Transverse speed of sound and elastic constant C44 of crystals that contain oxygen

The values in this table are transverse speed of sound and elastic constant C44 for 9 crystals that contain oxygen, calculated in the unnamed plane-wave code at the PBEsol level.

<table>
<tr><th>crystal</th><th>structure</th><th>transverse speed of sound (km/s)</th><th>C44 (GPa)</th></tr>
<tr><td>CeO2</td><td>fluorite</td><td>3.322</td><td>59.31</td></tr>
<tr><td>ZrO2</td><td>P4_2/nmc</td><td>3.482</td><td>31.89</td></tr>
<tr><td>MgCd2O3</td><td>P3m1</td><td>1.927</td><td>19.09</td></tr>
<tr><td>CdO</td><td>wurtzite</td><td>1.559</td><td>17.93</td></tr>
<tr><td>Ce2CuO4</td><td>I4/mmm</td><td>2.972</td><td>40.55</td></tr>
<tr><td>Sc3O</td><td>P6_322</td><td>3.799</td><td>53.76</td></tr>
<tr><td>Cd2BiSbO6</td><td>R3</td><td>2.205</td><td>31.94</td></tr>
<tr><td>SrTiO3</td><td>R3m</td><td>3.663</td><td>48.60</td></tr>
<tr><td>AmRbO2F2</td><td>R-3m</td><td>1.962</td><td>27.72</td></tr>
</table>

- The elastic constant C44 and the transverse speed of sound broadly move together here. A higher elastic constant C44 usually means a higher transverse speed of sound, though not in every case.
- An example that does not fit is CeO2 against SrTiO3: 59.31 GPa against 48.60 GPa in elastic constant C44, but 3.322 km/s against 3.663 km/s in transverse speed of sound, so the transverse speed of sound of CeO2 is lower.
- The highest transverse speed of sound in the table belongs to Sc3O (3.799 km/s), and the lowest to CdO (1.559 km/s).